### Lattice parameter a, Fermi velocity and formation energy for a set of crystals of space group Pmmm that contain ruthenium

The table lists the lattice parameter a, Fermi velocity and formation energy of 7 crystals of space group Pmmm that contain ruthenium, calculated with LDA in VASP 6.6.1.

| crystal | a (Å) | mean Fermi velocity (×10⁵ m/s) | formation energy (eV/atom) |
|---|---|---|---|
| IrRuWMo | 3.840 | 6.28 | -0.15 |
| NbCoRuMo | 3.679 | 4.63 | -0.02 |
| TaCoIrRu | 3.750 | 4.01 | -0.41 |
| TaCoRhRu | 3.719 | 3.96 | -0.36 |
| TaAlCoRu | 3.053 | 2.90 | -0.48 |
| TaCoNiRu | 3.626 | 2.75 | -0.29 |
| TaCoAgRu | 3.536 | 2.63 | 0.03 |

Crystals with a higher Fermi velocity mostly have a larger lattice parameter a as well. Compare NbCoRuMo and TaCoIrRu: the Fermi velocity is 4.63 ×10⁵ m/s against 4.01 ×10⁵ m/s, so higher for NbCoRuMo, but the lattice parameter a of NbCoRuMo, 3.679 Å, is smaller than the 3.750 Å of TaCoIrRu. At the extremes of lattice parameter a stand IrRuWMo with 3.840 Å and TaAlCoRu with 3.053 Å.